**Minimum optical phonon frequency and minimum direct gap of crystals of space group R-3m that contain oxygen: calculated values**

The table lists the minimum optical phonon frequency and minimum direct gap of 19 crystals of space group R-3m that contain oxygen, calculated with PBEsol in VASP 6.6.1.

| crystal | min. optical phonon at Γ (cm⁻¹) | minimum direct gap (eV) |
|---|---|---|
| LiLaO2 | −110.6 | 4.33 |
| Ca3Ta2O8 | −88.3 | 4.06 |
| K2MgC2O6 | 71.2 | 4.02 |
| LuAgO2 | 77.9 | 2.97 |
| SrZnO2 | 117.4 | 2.95 |
| ScAgO2 | 96.3 | 2.69 |
| Mg2GaIn3O8 | 85.1 | 1.96 |
| KAsO2 | −213.8 | 1.71 |
| Ga3InCd2O8 | 107.3 | 1.40 |
| CuBiO2 | 59.5 | 1.21 |
| Cs2Pb2O3 | −35.9 | 1.20 |
| Sr3Bi2O8 | −130.0 | 1.16 |
| KTlO2 | 103.6 | 1.07 |
| KInO2 | −117.3 | 0.89 |
| Cs2Sn2O3 | 35.1 | 0.84 |
| RhAgO2 | 90.3 | 0.67 |
| CoCuO2 | 140.4 | 0.61 |
| Ag2Ge2O3 | −119.1 | 0.61 |
| Zn3CdO4 | 79.5 | 0.27 |

No clear relation between the minimum direct gap and the minimum optical phonon frequency was found in this table. The calculations placed LiLaO2 at the top of the range in minimum direct gap, with 4.33 eV, and Zn3CdO4 at the bottom, with 0.27 eV. Despite a similar minimum direct gap, 4.06 eV for Ca3Ta2O8 and 4.02 eV for K2MgC2O6, their minimum optical phonon frequency differed markedly, at −88.3 cm⁻¹ and 71.2 cm⁻¹.

Negative entries in the phonon frequency table stood for imaginary frequencies. These indicated that the structure, as given, was not a stable form. Calculations of this kind did not establish whether all of these crystals can be made, and some exist only on paper.